# Calculated values of mean nearest-neighbour distance, density of states near the Fermi level and work function for films that contain scandium

Using CP2K 2026.2 with rev-vdW-DF2, I obtained the mean nearest-neighbour distance, density of states near the Fermi level and work function of 6 films that contain scandium, listed in the table below.

| crystal | film | mean nearest-neighbour distance (Å) | DOS within 0.2 eV of the Fermi level (states/eV per atom) | work function (eV) |
|---|---|---|---|---|
| ScIr3(111) | 9 Å, Sc at the surface | 2.729 | 1.03 | 4.89 |
| Sc5In5As4N6(11-20) | 8 Å, As at the surface | 2.286 | 0.37 | 4.54 |
| Sc5In5Sb4N6(11-20) | 8 Å, Sb at the surface | 2.356 | 0.33 | 4.39 |
| ScZnAg2(110) | 10 Å, Zn at the surface | 2.830 | 0.55 | 4.30 |
| ScAg(110) | 10 Å, Sc at the surface | 2.875 | 1.11 | 3.82 |
| LiScAg2(110) | 10 Å, Li at the surface | 2.845 | 0.59 | 3.56 |

I obtain the highest density of states near the Fermi level for ScAg(110), with 1.11 states/eV per atom, and the lowest for Sc5In5Sb4N6(11-20), with 0.33 states/eV per atom. In general, the mean nearest-neighbour distance is larger where the density of states near the Fermi level is higher, though not in every case. For ScIr3(111) and ScZnAg2(110), the trend is reversed: ScIr3(111) has the higher density of states near the Fermi level of the two (1.03 states/eV per atom and 0.55 states/eV per atom), but the mean nearest-neighbour distance of ScIr3(111) (2.729 Å) is smaller than that of ScZnAg2(110) (2.830 Å).